For this exercise we calculated the distance to the site's neighbours and change in volume per atom of 8 point defects in crystals that contain tungsten with PET-MAD-S 1.6, using UPET, and collected the results in the table.

| crystal | crystal structure | defect | mean distance to neighbours (Å) | change in volume (%) |
|---|---|---|---|---|
| TiWO4 | Cm | 16.7% Nb | 2.04 | 1.3 |
| W | bcc | Nb-doped, cell of 32 atoms | 2.76 | 0.4 |
| WMo2 | C2/m | 25% Pb | 2.84 | 6.2 |
| HfWC | P3m1 | N-doped, cell of 27 atoms | 2.19 | -0.3 |
| WSi2 | P6_222 | 16.7% N | 2.57 | -1.7 |
| WGe | P2_13 | 6.25% P | 2.82 | -0.7 |
| TiW7 | Cmmm | 7.14% Ta | 2.77 | 0.7 |
| TaWN2 | Pmm2 | 12.5% Sb | 2.40 | 2.7 |

Sorting the crystals by change in volume per atom does not bring any order into the distance to the site's neighbours. Of the crystals in the table, WMo2 with 25% Pb has the largest change in volume per atom, 6.2 %, and WSi2 with 16.7% N has the smallest, -1.7 %.